**Computed ionisation energy, band gap and electron affinity for films with (110) faces**

Calculations with r2SCAN+rVV10, run in VASP, provide the ionisation energy, band gap and electron affinity of the 6 films with (110) faces below. The geometries rest on a prior relaxation with r2SCAN, a different method from the one used for the values.

```json
[
  {"crystal": "BeSnAs2(110)", "crystal structure": "I-42d", "film": "11.9 Å", "ionisation energy (eV)": 5.157, "band gap (eV)": 0.571, "electron affinity (eV)": 4.586},
  {"crystal": "Mg2SeS(110)", "crystal structure": "P4/mmm", "film": "13.3 Å", "ionisation energy (eV)": 5.689, "band gap (eV)": 2.890, "electron affinity (eV)": 2.800},
  {"crystal": "HgS(110)", "crystal structure": "zinc blende", "film": "8.3 Å", "ionisation energy (eV)": 5.792, "band gap (eV)": 0.977, "electron affinity (eV)": 4.815},
  {"crystal": "CdSe(110)", "crystal structure": "zinc blende", "film": "8.6 Å", "ionisation energy (eV)": 6.008, "band gap (eV)": 1.742, "electron affinity (eV)": 4.266},
  {"crystal": "ZnS(110)", "crystal structure": "zinc blende", "film": "9.5 Å", "ionisation energy (eV)": 6.290, "band gap (eV)": 2.896, "electron affinity (eV)": 3.393},
  {"crystal": "BN(110)", "crystal structure": "zinc blende", "film": "15.3 Å", "ionisation energy (eV)": 6.946, "band gap (eV)": 3.104, "electron affinity (eV)": 3.841}
]
```

As a rule, the ionisation energy is higher where the band gap is larger, with some exceptions. Mg2SeS(110) runs against this trend. Its band gap is larger than that of HgS(110) (2.890 eV against 0.977 eV), yet its ionisation energy is lower (5.689 eV against 5.792 eV). The table places BN(110) at the top in band gap with 3.104 eV and BeSnAs2(110) at the bottom with 0.571 eV.